Here we turn to 8 crystals of space group Pm. Their longitudinal speed of sound and formation energy, as calculated with PET-OMat-S in UPET, are listed in the table that follows.

| crystal | longitudinal speed of sound (km/s) | formation energy (eV/atom) |
|---|---|---|
| In2NiCu4Ag | 4.034 | 0.02 |
| AlGa3BiAs3 | 4.188 | -0.21 |
| W3MoSi7Ge | 6.686 | -0.31 |
| Ni8Si5Ge3 | 5.814 | -0.39 |
| Ni3PdSi4 | 6.136 | -0.47 |
| Ti5Nb2NiSi8 | 6.445 | -0.61 |
| Al5NiCuRu3 | 6.495 | -0.64 |
| TaNb3PN3 | 7.266 | -0.90 |

Of the crystals in the table, In2NiCu4Ag has the highest formation energy, 0.02 eV/atom, and TaNb3PN3 the lowest, -0.90 eV/atom. In most cases, a crystal with a higher longitudinal speed of sound has a lower formation energy, though this should be read as a tendency rather than a strict rule. Looking closely, W3MoSi7Ge and Ni3PdSi4 do not fit the pattern. The longitudinal speed of sound is 6.686 km/s for W3MoSi7Ge and 6.136 km/s for Ni3PdSi4, while the formation energy is -0.31 eV/atom for W3MoSi7Ge and -0.47 eV/atom for Ni3PdSi4, so the formation energy of W3MoSi7Ge is higher.